### Crystals of two elements: density, elastic constant C44, elastic constant C12 and shear modulus

The table lists the density, elastic constant C44, elastic constant C12 and shear modulus of 14 crystals of two elements. All values were calculated with GFN1-xTB in tblite 0.8.0.

<table>
<tr><th>crystal</th><th>structure</th><th>density (g/cm³)</th><th>C44 (GPa)</th><th>C12 (GPa)</th><th>shear modulus (GPa)</th></tr>
<tr><td>Si7Sn</td><td>P-4m2</td><td>2.8</td><td>45</td><td>39.8</td><td>38.6</td></tr>
<tr><td>Si5Sn</td><td>P31m</td><td>3.1</td><td>29</td><td>56.3</td><td>37.5</td></tr>
<tr><td>SiC4</td><td>R-3m</td><td>3.3</td><td>214</td><td>125.3</td><td>243.8</td></tr>
<tr><td>Si3Sn</td><td>R3m</td><td>3.5</td><td>28</td><td>49.8</td><td>32.3</td></tr>
<tr><td>SiGe</td><td>P6_3mc</td><td>3.6</td><td>29</td><td>56.5</td><td>36.6</td></tr>
<tr><td>SiGe7</td><td>P3m1</td><td>4.6</td><td>28</td><td>48.8</td><td>34.1</td></tr>
<tr><td>Ge3C</td><td>R3m</td><td>5.1</td><td>38</td><td>87.2</td><td>28.9</td></tr>
<tr><td>Ge7Sn</td><td>P3m1</td><td>5.2</td><td>24</td><td>53.2</td><td>25.4</td></tr>
<tr><td>Si3Sn13</td><td>P3m1</td><td>5.3</td><td>16</td><td>51.1</td><td>18.6</td></tr>
<tr><td>Ge2Sn</td><td>P3m1</td><td>5.4</td><td>23</td><td>48.7</td><td>24.6</td></tr>
<tr><td>Ge7Pb</td><td>I-42m</td><td>5.7</td><td>35</td><td>49.7</td><td>28.9</td></tr>
<tr><td>Ge2C</td><td>Fd-3m</td><td>5.7</td><td>36</td><td>38.0</td><td>42.0</td></tr>
<tr><td>RuO2</td><td>Pa-3</td><td>7.6</td><td>84</td><td>134.7</td><td>79.5</td></tr>
<tr><td>Nb7V</td><td>I4/mmm</td><td>8.2</td><td>56</td><td>77.0</td><td>41.6</td></tr>
</table>

Nb7V has the highest density, 8.2 g/cm³. Si7Sn has the lowest density, 2.8 g/cm³. Here, knowing the density says little about the elastic constant C12. The 7 crystals that contain silicon have a mean density of 3.7 g/cm³. The others have a mean of 6.1 g/cm³.